# Crystals that contain copper: calculated electron mean free path at 300 K, Fermi velocity, mean nearest-neighbour distance and product of resistivity and mean free path

The following table reports calculated electron mean free path at 300 K, Fermi velocity, mean nearest-neighbour distance and product of resistivity and mean free path for 12 crystals that contain copper, obtained with PBEsol in the unnamed code.

\begin{tabular}{lrrrr}
\hline
crystal & electron mean free path at 300 K (nm) & mean Fermi velocity (×10⁵ m/s) & mean nearest-neighbour distance (Å) & resistivity × mean free path (×10⁻¹⁶ Ω m²) \\
\hline
CuPt3 (I4/mmm) & 5.49 & 2.613 & 2.717 & 7.52 \\
CuAuPd2 (P3m1) & 18.16 & 4.208 & 2.653 & 8.69 \\
BaNiCu2 (R3m) & 10.69 & 4.747 & 2.536 & 13.04 \\
CuPt3 (Cmmm) & 11.74 & 5.038 & 2.710 & 5.90 \\
MgScCu2 (Heusler) & 6.68 & 5.042 & 2.731 & 9.11 \\
InCuPd2 (P4/mmm) & 27.57 & 6.492 & 2.731 & 17.47 \\
Cu2Pd (I4/mmm) & 45.63 & 8.517 & 2.484 & 9.87 \\
InCu2Sb (P-6m2) & 16.68 & 10.045 & 2.580 & 11.09 \\
Cu3Au (I4/mmm) & 33.01 & 10.226 & 2.627 & 8.02 \\
CuAg2 (I4/mmm) & 36.98 & 10.578 & 2.682 & 8.28 \\
CuAu3 (Pmm2) & 21.91 & 10.583 & 2.763 & 8.58 \\
CuAu3 (Cmmm) & 28.05 & 10.726 & 2.785 & 8.78 \\
\hline
\end{tabular}

In general, the electron mean free path at 300 K increases with the Fermi velocity, so that a higher Fermi velocity mostly goes along with a longer electron mean free path at 300 K. For CuAu3 (Pmm2) and Cu2Pd the trend is reversed: CuAu3 (Pmm2) has the higher Fermi velocity of the two (10.583 ×10⁵ m/s against 8.517 ×10⁵ m/s), while its electron mean free path at 300 K is shorter (21.91 nm against 45.63 nm).